### Elemental crystals: Fermi velocity and density of states near the Fermi level

This table lists Fermi velocity and density of states near the Fermi level for 10 elemental crystals, all calculated with LDA in PySCF 2.15.1. For the structures, we started from ones relaxed with PBEsol.

<table>
<tr><th>crystal</th><th>structure</th><th>mean Fermi velocity (×10⁵ m/s)</th><th>DOS within 0.2 eV of the Fermi level (states/eV per atom)</th></tr>
<tr><td>Nd</td><td>fcc</td><td>3.27</td><td>2.332</td></tr>
<tr><td>Y</td><td>hcp</td><td>2.61</td><td>1.930</td></tr>
<tr><td>Pt</td><td>fcc</td><td>4.42</td><td>1.773</td></tr>
<tr><td>W</td><td>fcc</td><td>4.98</td><td>1.202</td></tr>
<tr><td>Ti</td><td>hcp</td><td>2.72</td><td>1.091</td></tr>
<tr><td>Pt</td><td>bcc</td><td>7.00</td><td>0.927</td></tr>
<tr><td>Gd</td><td>hcp</td><td>3.39</td><td>0.893</td></tr>
<tr><td>Se</td><td>Pmma</td><td>11.37</td><td>0.493</td></tr>
<tr><td>In</td><td>bcc</td><td>15.14</td><td>0.448</td></tr>
<tr><td>Si</td><td>I4_1/amd</td><td>12.76</td><td>0.346</td></tr>
</table>

Fermi velocity and density of states near the Fermi level mostly pull in opposite directions in this table. One exception is Pt (fcc) against Ti: Pt (fcc) has the higher Fermi velocity (4.42 ×10⁵ m/s versus 2.72 ×10⁵ m/s), but its density of states near the Fermi level is higher, 1.773 states/eV per atom versus 1.091 states/eV per atom. Nd has the highest density of states near the Fermi level here, 2.332 states/eV per atom. At the other end is Si, with 0.346 states/eV per atom.